Results for crystals that contain aluminium: volume per atom and density

My calculations with PBE in CP2K gave the volume per atom and density of the 9 crystals that contain aluminium shown in the table. I did not calculate the mean atomic mass, since it can be worked out from the chemical formula alone.

```
crystal             mean atomic mass (u)  volume per atom (Å³)  density (g/cm³)
AlW (P4/mmm)                      105.41                  15.4           11.337
Al2GaPt2 (P3m1)                   102.77                  16.5           10.373
YAlInSb3 (I4mm)                    99.33                  28.1            5.865
Al4Rh3Ir (Im-3m)                   76.11                  13.6            9.284
AlSb (P4/mmm)                      74.37                  24.7            5.007
AlGa2As3 (P3m1)                    65.20                  23.8            4.545
HfAl3 (Cu3Au type)                 64.86                  17.1            6.315
TiAlCu (P3m1)                      46.13                  15.0            5.096
YScAl2N4 (R-3m)                    30.48                  10.8            4.696
```

- There is a rough trend in the table. The crystals with a higher density usually also have a higher mean atomic mass.
- For HfAl3 and AlSb, the relation is reversed. The density of HfAl3 is higher (6.315 g/cm³ against 5.007 g/cm³), but its mean atomic mass is lower (64.86 u against 74.37 u).
- At first it seemed odd to me that AlSb is less dense than HfAl3 while having heavier atoms. The explanation is that the volume per atom is 24.7 Å³ in AlSb against 17.1 Å³ in HfAl3, and density is mean atomic mass divided by volume per atom.
- I found the highest density for AlW, at 11.337 g/cm³, while the lowest belongs to AlGa2As3, at 4.545 g/cm³.